### Calculated net spin moment per atom and density of states near the Fermi level of crystals that contain platinum

The table lists net spin moment per atom and density of states near the Fermi level for 11 crystals that contain platinum, calculated with PBE in GPAW. A prior relaxation with PBEsol supplies the structures used here. Mean atomic masses come from the chemical formulas, not from the calculations.

```
crystal                net moment per atom (μB)  mean atomic mass (u)  DOS within 0.2 eV of the Fermi level (states/eV per atom)
NiPt (P-3m1)                                0.5                   127                                                      1.865
CoCuPt (P3m1)                               0.6                   106                                                      0.915
CoNiPtRu (Pmmm)                             0.7                   103                                                      1.543
Fe3PtSiS2 (R-3m)                            0.8                    65                                                      0.816
CoPdPt (P3m1)                               0.9                   120                                                      1.034
FeNi2Pt (Pmmm)                              1.1                    92                                                      1.027
Co5Ni2Pt3 (P4/mmm)                          1.1                   100                                                      1.281
MnNiPdPt (Pmmm)                             1.1                   104                                                      0.912
MnPtSn (half-Heusler)                       1.2                   123                                                      0.605
Fe2PdPt (Pmmm)                              1.6                   103                                                      0.629
Fe3CoPt (P4mm)                              2.0                    84                                                      0.705
```

Of all entries, Fe3CoPt has the largest net spin moment per atom, 2.0 μB, and NiPt the smallest, 0.5 μB. Across the table, densities of states near the Fermi level and net spin moments per atom mostly move in opposite directions. Not every pair follows the rule. The density of states near the Fermi level of FeNi2Pt is higher than that of Fe3PtSiS2, 1.027 states/eV per atom against 0.816 states/eV per atom, yet its net spin moment per atom, 1.1 μB, is larger than that of Fe3PtSiS2, 0.8 μB. The 4 crystals that contain iron have a mean net spin moment per atom of 1.4 μB, the rest 0.9 μB.